## Outward shift of the neighbours and defect formation energy of aluminium vacancies in crystals that contain oxygen

The table below lists the outward shift of the neighbours and defect formation energy of 13 aluminium vacancies in crystals that contain oxygen, all calculated with MACE-MPA-0 in MACE 0.3.16.

```
crystal     crystal structure                                                                  defect  mean outward shift of neighbours (Å)  defect formation energy (eV)
SrAl4O7                  C2/c                              Al vacancy (site 2 of 2), cell of 23 atoms                                  0.38                        12.583
Ba2TaAlO6              P4/mmm                                            Al vacancy, cell of 39 atoms                                  0.25                         8.496
Mg2Al3InO8               R-3m                                            Al vacancy, cell of 27 atoms                                  0.22                        11.264
AlInCdO4                  R3m                                            Al vacancy, cell of 27 atoms                                  0.22                        11.010
NaAlO2                   R-3m  Al vacancy, +1.2% biaxial strain in the (0001) plane, cell of 27 atoms                                  0.21                        11.284
AlGa2InO6                  R3                                            Al vacancy, cell of 39 atoms                                  0.20                        11.637
MgAl2O4                spinel                                            Al vacancy, cell of 27 atoms                                  0.20                        12.411
LuAlO3                     Cm                              Al vacancy (4-fold site), cell of 29 atoms                                  0.19                        11.610
Al4GeO8                  C2/m                              Al vacancy (4-fold site), cell of 25 atoms                                  0.17                        11.836
AlInO3                    R3c                                            Al vacancy, cell of 39 atoms                                  0.17                        10.345
Al3GaO6                    R3                              Al vacancy (site 2 of 3), cell of 39 atoms                                  0.15                        11.811
Be2Al3GaO8                 Pm                              Al vacancy (site 1 of 3), cell of 41 atoms                                  0.15                        11.588
Sr3AlO                  Pm-3m                                            Al vacancy, cell of 39 atoms                                  0.09                         0.980
```

I don't see any clear relation between defect formation energy and outward shift of the neighbours in this table. The Al vacancy in SrAl4O7 and the Al vacancy in MgAl2O4 have nearly the same defect formation energy (12.583 eV and 12.411 eV) but clearly different values of outward shift of the neighbours: 0.38 Å and 0.20 Å. All defects here are neutral. Their energies are for atoms exchanged with the pure elements.